**Calculated maximum zone-centre phonon frequency without LO shift, density, bulk modulus and density of states near the Fermi level of crystals of three elements**

Below are the maximum zone-centre phonon frequency without LO shift, density, bulk modulus and density of states near the Fermi level for 8 crystals of three elements. I obtained every value from HSE06 calculations run in the unnamed plane-wave code.

```
crystal      structure  max. phonon at Γ, no LO shift (cm⁻¹)  density (g/cm³)  bulk modulus (GPa)  DOS within 0.2 eV of the Fermi level (states/eV per atom)
ZrTa3C4           Pmmm                                695.98            12.42               321.2                                                        0.3
Zn2Ni6C          Fm-3m                                663.52             8.66               192.9                                                        0.1
ZrHf3N4         P4/mmm                                528.58            12.18               282.5                                                        0.3
ZrTaSi          P4/nmm                                361.48             9.20               169.1                                                        0.3
Y3Mg2In          P-3m1                                231.42             4.41                50.8                                                        0.6
PtRhSi    half-Heusler                                356.19            12.35               238.0                                                        0.3
MnNi4Ge3         Im-3m                                263.76             8.56               163.6                                                        0.2
Mg2Sc6N          Fm-3m                                398.52             2.89                64.9                                                        0.5
```

I see a general tendency for a higher maximum zone-centre phonon frequency without LO shift to go with a higher bulk modulus. The trend fails for Mg2Sc6N and PtRhSi. Mg2Sc6N leads in maximum zone-centre phonon frequency without LO shift, 398.52 cm⁻¹ to 356.19 cm⁻¹, and yet its bulk modulus of 64.9 GPa is lower than the 238.0 GPa of PtRhSi.